**Table: shear modulus and minimum optical phonon frequency for crystals that contain silicon**

Each row of the table is one of 10 crystals that contain silicon. The shear modulus and minimum optical phonon frequency are given for each. The calculations used SevenNet-0 and were run in SevenNet 0.13.0.

```
crystal,shear modulus (GPa),min. optical phonon at Γ (cm⁻¹)
CoCuW8Si2 (P422),64.0,64.2
PdPt7Si7Ge (Pm),20.5,10.3
Re2SiGe (P2_1),30.8,56.6
HfSi2SnO8 (C2),16.6,24.3
SiGeSnO6 (Cc),47.4,83.9
HfTa5Si3C3 (Cm),68.4,71.7
LaTiFe4Si4 (C2/m),47.1,73.7
Nb4SiCN2 (C2/m),65.3,97.2
Pd2SiGe (P2_1/m),21.0,53.0
Hf3Co4Ni2Si6 (F222),47.4,41.7
```

Start with the extremes. Nb4SiCN2 has the highest minimum optical phonon frequency in the table, at 97.2 cm⁻¹. PdPt7Si7Ge has the lowest, at 10.3 cm⁻¹. There is a trend here. As the shear modulus goes up, the minimum optical phonon frequency tends to go up too. Expect some exceptions. The trend does not hold for every pair. Compare CoCuW8Si2 with LaTiFe4Si4. The shear modulus of CoCuW8Si2 is 64.0 GPa, that of LaTiFe4Si4 is 47.1 GPa. But the minimum optical phonon frequency of CoCuW8Si2 is lower, at 64.2 cm⁻¹ against 73.7 cm⁻¹. HfTa5Si3C3 and SiGeSnO6 likewise go against the tendency. With 68.4 GPa, HfTa5Si3C3 has a higher shear modulus than SiGeSnO6, which has 47.4 GPa. But the minimum optical phonon frequency of HfTa5Si3C3 is lower: 71.7 cm⁻¹, compared with 83.9 cm⁻¹ for SiGeSnO6.